Calculated values of electron affinity, mean nearest-neighbour distance and minimum direct gap for 10 films with (11-20) faces are collected in the table. The calculations used PBEsol in the unnamed plane-wave code.

| crystal | crystal structure | film | electron affinity (eV) | mean nearest-neighbour distance (Å) | minimum direct gap (eV) |
|---|---|---|---|---|---|
| InCuO2(11-20) | R-3m | 5.0 Å | 4.268 | 1.8781 | 0.4 |
| Mg2ZnCdO4(11-20) | P3m1 | 6.6 Å | 4.014 | 1.9407 | 1.8 |
| Mg2ZnO3(11-20) | P-3m1 | 7.5 Å | 3.447 | 2.0355 | 1.2 |
| Li5NCl2(11-20) | R-3m | 5.4 Å | 1.549 | 2.0914 | 1.6 |
| Zn4TeSe2S(11-20) | P3m1 | 6.0 Å | 3.519 | 2.3676 | 2.2 |
| In4As2PN(11-20) | R3m | 8.1 Å | 4.452 | 2.4070 | 0.7 |
| Ga3AlAs4(11-20) | R3m | 6.0 Å | 4.942 | 2.4423 | 0.5 |
| InHgPSe(11-20) | R3m | 10.5 Å | 4.527 | 2.5188 | 0.8 |
| MgCd3Te4(11-20) | R3m | 11.5 Å | 3.845 | 2.7657 | 1.5 |
| TlBiTe2(11-20) | R-3m | 9.0 Å | 3.905 | 3.0106 | 0.9 |

- In most cases, the electron affinity is smaller where the minimum direct gap is larger.
- Compare Mg2ZnCdO4(11-20) with Mg2ZnO3(11-20): Mg2ZnCdO4(11-20) has the larger minimum direct gap, 1.8 eV against 1.2 eV, and still its electron affinity (4.014 eV) is larger than that of Mg2ZnO3(11-20) (3.447 eV).
- Looking at the minimum direct gap alone, the range runs from 0.4 eV for InCuO2(11-20) to 2.2 eV for Zn4TeSe2S(11-20).
- For the 3 crystals that contain zinc, the mean minimum direct gap comes to 1.7 eV. The other crystals give a mean of 0.9 eV.